Table of density, formation energy and mean nearest-neighbour distance for crystals of space group P6_3mc

The table lists the density, formation energy and mean nearest-neighbour distance of 7 crystals of space group P6_3mc, as calculated with PBEsol in VASP.

| crystal | density (g/cm³) | formation energy (eV/atom) | mean nearest-neighbour distance (Å) |
|---|---|---|---|
| HfNiGe | 11.3 | -0.8036 | 2.474 |
| MnFe4W | 11.3 | -0.0004 | 2.383 |
| TaSiC2 | 7.9 | 0.1033 | 1.956 |
| Ga4SbP3 | 4.7 | -0.2860 | 2.394 |
| CaGe2 | 4.5 | -0.5196 | 2.679 |
| KCdSb | 3.9 | -0.2843 | 3.020 |
| KZnAs | 3.5 | -0.3529 | 2.712 |

A nearly equal mean nearest-neighbour distance (2.383 Å and 2.394 Å) does not imply a similar density, as is seen for MnFe4W and Ga4SbP3, with 11.3 g/cm³ and 4.7 g/cm³. In general, the density is lower where the mean nearest-neighbour distance is larger. An exception is found for HfNiGe and TaSiC2: the mean nearest-neighbour distance of HfNiGe is larger (2.474 Å against 1.956 Å), yet its density is higher (11.3 g/cm³ against 7.9 g/cm³).